## Computed electron affinity and band gap of films with (100) faces

19 films with (100) faces, each with its electron affinity and band gap. The numbers come from my PBE calculations in GPAW. The structures were relaxed beforehand with PBEsol.

```
crystal        crystal structure                    film  electron affinity (eV)  band gap (eV)
Ta2O5(100)                  Pmmn                   5.8 Å                     3.9          2.137
GaInO3(100)                 C2/m                  12.7 Å                     5.0          1.780
TiWO4(100)                  Imm2                   4.0 Å                     4.1          0.439
Ga3As2P(100)                Imm2                   5.9 Å                     4.8          0.275
HfO2(100)                      –  10 Å, O at the surface                     3.1          4.052
AlGaO3(100)                 C2/m                  17.7 Å                     3.8          3.287
Cd4HgTe5(100)               Imm2                   4.6 Å                     3.1          2.028
ZnCdF4(100)                 Cmmm                  13.9 Å                     5.9          2.484
CaPbH4(100)               Pmn2_1                   7.2 Å                     3.1          1.057
CdSO4(100)                Pmn2_1                   9.8 Å                     4.6          2.875
Ga3Bi2P(100)                Imm2                   8.5 Å                     3.8          0.609
Zr4HfO10(100)               I4/m                   8.0 Å                     3.4          0.739
CsScF4(100)                I-4m2                   8.1 Å                     1.7          6.353
HfSnS4(100)                 P2_1                  18.6 Å                     5.8          0.643
TaNO(100)                   C2/m                  12.4 Å                     4.6          2.251
GeO2(100)               P4_12_12                   7.4 Å                     4.8          2.737
LiSnSb(100)               Cmc2_1                   8.5 Å                     3.7          0.492
Ga2InSb3(100)               Imm2                   8.8 Å                     3.7          0.689
Si5C(100)                  I-4m2         7.1 Å, H-capped                     3.8          0.187
```

Of all entries, ZnCdF4(100) has the largest electron affinity (5.9 eV) and CsScF4(100) the smallest (1.7 eV). Sorting by band gap gives no clear order in the electron affinity.